### Band gap and mean nearest-neighbour distance of sheets that contain tellurium

I ran r2SCAN+D4 calculations in the unnamed plane-wave code on 7 sheets that contain tellurium to get their band gap and mean nearest-neighbour distance. The table gives the results.

\begin{tabular}{lrrr}
\hline
crystal & form & band gap (eV) & mean nearest-neighbour distance (Å) \\
\hline
Bi2Te3 & 3 layers & 0.76 & 3.099 \\
Bi5SbTe9 & single layer & 1.13 & 3.072 \\
Bi5SbTe3Se6 & single layer & 0.93 & 2.901 \\
In6Te2Se3S & single layer & 1.96 & 2.643 \\
In6TeSe3S2 & single layer & 2.02 & 2.615 \\
Al6TeSe3S2 & single layer & 2.29 & 2.412 \\
Ga4TeSeS2 & single layer & 1.97 & 2.392 \\
\hline
\end{tabular}

I see the mean nearest-neighbour distance and the band gap moving in opposite directions in most cases: a crystal with a larger mean nearest-neighbour distance usually has a smaller band gap. Bi5SbTe9 does not fit this: its mean nearest-neighbour distance is larger than that of Bi5SbTe3Se6 (3.072 Å against 2.901 Å), yet its band gap is larger (1.13 eV against 0.93 eV). I get a mean band gap of 2.06 eV for the 4 crystals that contain sulfur and 0.94 eV for the remaining ones.